The table lists volume per atom and density for 12 crystals of three elements. All values were calculated with PBE in GPAW 26.7.0.

```json
[
  {"crystal": "TaNb5N6 (Pmm2)", "volume per atom (Å³)": 10.883, "density (g/cm³)": 9.3},
  {"crystal": "Cd4CuAg7 (P-3m1)", "volume per atom (Å³)": 19.313, "density (g/cm³)": 9.1},
  {"crystal": "ZrCo3B2 (P6/mmm)", "volume per atom (Å³)": 10.370, "density (g/cm³)": 7.7},
  {"crystal": "CoIr2Si6 (P-3m1)", "volume per atom (Å³)": 14.770, "density (g/cm³)": 7.6},
  {"crystal": "NaPbO2 (P4/mmm)", "volume per atom (Å³)": 14.262, "density (g/cm³)": 7.6},
  {"crystal": "TaTeS (F-43m)", "volume per atom (Å³)": 24.983, "density (g/cm³)": 7.5},
  {"crystal": "TaSi2C3 (Imm2)", "volume per atom (Å³)": 11.743, "density (g/cm³)": 6.4},
  {"crystal": "Na2HgO2 (I4/mmm)", "volume per atom (Å³)": 16.201, "density (g/cm³)": 5.7},
  {"crystal": "Zn2TeSe (Cm)", "volume per atom (Å³)": 26.333, "density (g/cm³)": 5.3},
  {"crystal": "Mg2ZnAs2 (I4/mmm)", "volume per atom (Å³)": 23.733, "density (g/cm³)": 3.7},
  {"crystal": "Cs5ICl4 (P4/mmm)", "volume per atom (Å³)": 46.039, "density (g/cm³)": 3.4},
  {"crystal": "Sc2CS (R3m)", "volume per atom (Å³)": 20.003, "density (g/cm³)": 2.8}
]
```

On the whole, the density drops as the volume per atom rises. The tendency does not hold for Cd4CuAg7 and TaSi2C3. Cd4CuAg7 has a larger volume per atom (19.313 Å³ vs. 11.743 Å³). Its density is nonetheless higher (9.1 g/cm³ vs. 6.4 g/cm³). Despite its larger volume per atom, Cd4CuAg7 has the higher density. Its mean atomic mass is 106 u, while that of TaSi2C3 is 46 u. The heavier atoms outweigh the extra volume. Zn2TeSe and Sc2CS are another exception. Zn2TeSe has the larger volume per atom, at 26.333 Å³ against 20.003 Å³. Yet its density is higher, at 5.3 g/cm³ against 2.8 g/cm³. Zn2TeSe takes up more room per atom than Sc2CS. It is still denser. Its atoms weigh 84 u on average, compared with 33 u for Sc2CS, and that explains the higher density. For the volume per atom, ZrCo3B2 marks the low end of the table and Cs5ICl4 the high end.